Calculated density and mean nearest-neighbour distance for crystals that contain titanium

Calculated with PBEsol in Quantum ESPRESSO, the density and mean nearest-neighbour distance of 8 crystals that contain titanium are listed here. The mean atomic mass column follows directly from each formula.

```json
[
  {"crystal": "TiGeO4", "structure": "P2_1/c", "density (g/cm³)": 5.15, "mean atomic mass (u)": 31, "mean nearest-neighbour distance (Å)": 1.9012},
  {"crystal": "LiTiO2", "structure": "R-3m", "density (g/cm³)": 4.08, "mean atomic mass (u)": 22, "mean nearest-neighbour distance (Å)": 2.0537},
  {"crystal": "HfTi7N8", "structure": "P2/m", "density (g/cm³)": 6.78, "mean atomic mass (u)": 39, "mean nearest-neighbour distance (Å)": 2.1022},
  {"crystal": "Sr2TiTaO6", "structure": "P4/mmm", "density (g/cm³)": 6.67, "mean atomic mass (u)": 50, "mean nearest-neighbour distance (Å)": 2.1235},
  {"crystal": "Hf5TiN6", "structure": "P4/mmm", "density (g/cm³)": 12.78, "mean atomic mass (u)": 85, "mean nearest-neighbour distance (Å)": 2.1951},
  {"crystal": "Zr2TiN3", "structure": "P-3m1", "density (g/cm³)": 6.87, "mean atomic mass (u)": 45, "mean nearest-neighbour distance (Å)": 2.2057},
  {"crystal": "Ti2MnRh", "structure": "P4/mmm", "density (g/cm³)": 7.82, "mean atomic mass (u)": 63, "mean nearest-neighbour distance (Å)": 2.5694},
  {"crystal": "TiGe2", "structure": "Fddd", "density (g/cm³)": 6.90, "mean atomic mass (u)": 64, "mean nearest-neighbour distance (Å)": 2.6058}
]
```

TiGe2 has the largest mean nearest-neighbour distance in the table, 2.6058 Å. The smallest belongs to TiGeO4, with 1.9012 Å. Crystals with a higher density mostly have a larger mean nearest-neighbour distance as well. An exception is Hf5TiN6. Its density, 12.78 g/cm³, is higher than that of TiGe2, 6.90 g/cm³, but its mean nearest-neighbour distance, 2.1951 Å, is smaller than the 2.6058 Å of TiGe2. With density 6.78 g/cm³ for HfTi7N8 and 6.90 g/cm³ for TiGe2, the two are close, yet their mean nearest-neighbour distances differ clearly: 2.1022 Å against 2.6058 Å.